## Densities of states near the Fermi level of crystals that contain nickel

Calculated values of the densities of states near the Fermi level for 12 crystals that contain nickel are summarized below. The calculations used PW91 as implemented in SIESTA. All structures used here were relaxed beforehand with PBEsol. The mean atomic mass is given for reference and follows from the formula, not from the calculations.

```json
[
  {"crystal": "NiPtGe2", "structure": "Pmc2_1", "DOS within 0.2 eV of the Fermi level (states/eV per atom)": 0.28, "mean atomic mass (u)": 100},
  {"crystal": "NiPtSiGe", "structure": "Pmn2_1", "DOS within 0.2 eV of the Fermi level (states/eV per atom)": 0.29, "mean atomic mass (u)": 89},
  {"crystal": "BaCoNiAs2", "structure": "I-4m2", "DOS within 0.2 eV of the Fermi level (states/eV per atom)": 0.93, "mean atomic mass (u)": 81},
  {"crystal": "Ni4CuAgSn2", "structure": "Pm", "DOS within 0.2 eV of the Fermi level (states/eV per atom)": 0.61, "mean atomic mass (u)": 80},
  {"crystal": "LaNi2Ge2", "structure": "I4/mmm", "DOS within 0.2 eV of the Fermi level (states/eV per atom)": 0.78, "mean atomic mass (u)": 80},
  {"crystal": "NiCu2Sn", "structure": "Pmmn", "DOS within 0.2 eV of the Fermi level (states/eV per atom)": 0.42, "mean atomic mass (u)": 76},
  {"crystal": "TiGaNiRu", "structure": "P4mm", "DOS within 0.2 eV of the Fermi level (states/eV per atom)": 0.39, "mean atomic mass (u)": 69},
  {"crystal": "NiGe", "structure": "Pnma", "DOS within 0.2 eV of the Fermi level (states/eV per atom)": 0.28, "mean atomic mass (u)": 66},
  {"crystal": "CoNi6Pd", "structure": "P4/mmm", "DOS within 0.2 eV of the Fermi level (states/eV per atom)": 1.31, "mean atomic mass (u)": 65},
  {"crystal": "Ni4Si3Ge", "structure": "R3", "DOS within 0.2 eV of the Fermi level (states/eV per atom)": 0.34, "mean atomic mass (u)": 49},
  {"crystal": "CaNi2P2", "structure": "I4/mmm", "DOS within 0.2 eV of the Fermi level (states/eV per atom)": 0.43, "mean atomic mass (u)": 44},
  {"crystal": "NiSi", "structure": "P2_13", "DOS within 0.2 eV of the Fermi level (states/eV per atom)": 0.33, "mean atomic mass (u)": 43}
]
```

Taking only the 3 crystals that contain silicon, the mean density of states near the Fermi level comes to 0.32 states/eV per atom. Over all other entries it is 0.60 states/eV per atom. The mean atomic mass does not follow the density of states near the Fermi level in any evident way here.